# Calculated minimum direct gaps of crystals that contain indium

Calculations with PBE+D3 in Quantum ESPRESSO supplied the minimum direct gaps shown below for 17 crystals that contain indium. The calculations start from structures relaxed beforehand with PBE+D3(BJ). The mean atomic mass is not a calculated result but follows directly from the formula.

```
crystal     structure  minimum direct gap (eV)  mean atomic mass (u)
Ga2In2SeS3       P3m1                    0.760                    68
InTe              R3m                    0.245                   121
GaInSe2        P6_3mc                    0.394                    86
Ga3InSe4         P3m1                    0.525                    80
InSe              R3m                    0.280                    97
InTe            P-6m2                    0.198                   121
InAuCl4          C2/m                    0.947                    76
InS          P6_3/mmc                    0.782                    73
InCuCl4          R-3m                    0.905                    53
In4Se3S         P-6m2                    0.317                    91
InS             P-6m2                    0.735                    73
InSe            P-6m2                    0.280                    97
Ga3InSe3S        P3m1                    0.716                    74
InAuCl4          R-3m                    1.643                    76
InTe         P6_3/mmc                    0.299                   121
InSe         P6_3/mmc                    0.353                    97
Ga3InTe4         P3m1                    0.268                   104
```

- The minimum direct gap ranges from 0.198 eV for InTe (P-6m2) to 1.643 eV for InAuCl4 (R-3m).
- The mean atomic mass and the minimum direct gap broadly move in opposite directions: where the former is higher, the latter is usually smaller.
- One exception is InAuCl4 (R-3m): its mean atomic mass of 76 u is higher than the 68 u of Ga2In2SeS3, but its minimum direct gap, 1.643 eV, is larger than that of Ga2In2SeS3, 0.760 eV.
- Splitting the table gives a mean minimum direct gap of 1.165 eV for the 3 crystals that contain chlorine and of 0.439 eV for all others.